Using PBE0 in Quantum ESPRESSO, we calculated the band gaps of 11 crystals of three elements, and the results are listed below. The geometries come from an earlier relaxation with PBEsol. Mean atomic mass needs no calculation of the crystal. It is fixed by the formula.

```
crystal	structure	mean atomic mass (u)	band gap (eV)
Cs2TiF6	P-3m1	48	8.01
MgCO3	R-3c	17	7.90
NaReO4	I4_1/amd	46	6.24
BaIF	P4/nmm	94	5.46
Al6PN5	P31m	22	5.10
YAgO2	P6_3/mmc	57	4.73
CsCdBr3	P6_3/mmc	97	4.67
NaNbO3	R3m	33	4.64
NaNbO3	Amm2	33	4.16
Cs6Br4O	R-3c	103	3.82
TiSiC2	P-4m2	25	2.33
```

Knowing the mean atomic mass of a crystal in this set tells you little about its band gap.